# Calculated lattice parameter a and formation energy of crystals of space group Fd-3m that contain bismuth

For 9 crystals of space group Fd-3m that contain bismuth, lattice parameter a and formation energy were computed with VASP at the PBE level and are collected below. Mean atomic mass is derived from composition, not from the calculations.

| crystal | a (Å) | formation energy (eV/atom) | mean atomic mass (u) |
|---|---|---|---|
| Co3Pd2BiAs | 11.98 | 0.11 | 96.22 |
| Na8VBi4 | 14.94 | -0.27 | 82.37 |
| NaBiSe2 | 12.07 | -0.74 | 97.48 |
| Ge2Bi2O7 | 10.29 | -1.42 | 61.38 |
| Ni5BiAs | 11.59 | 0.05 | 82.48 |
| Sn2Bi2O7 | 10.75 | -1.48 | 69.76 |
| Fe3Pd2BiAs | 12.21 | 0.14 | 94.90 |
| Pb2Bi2O7 | 11.25 | -0.96 | 85.85 |
| Mn3Pd2BiSb | 12.76 | 0.06 | 101.20 |

With 14.94 Å, the lattice parameter a of Na8VBi4 is the largest in the set. At the other end, Ge2Bi2O7 has 10.29 Å. The data show a tendency for formation energy to be higher where lattice parameter a is larger. For Na8VBi4 and Co3Pd2BiAs, the trend is reversed: 14.94 Å against 11.98 Å in lattice parameter a, but -0.27 eV/atom against 0.11 eV/atom in formation energy, so the formation energy of Na8VBi4 is lower. Replacing one element by its heavier group neighbour raises lattice parameter a each time: Ge2Bi2O7 10.29 Å, Sn2Bi2O7 10.75 Å, Pb2Bi2O7 11.25 Å.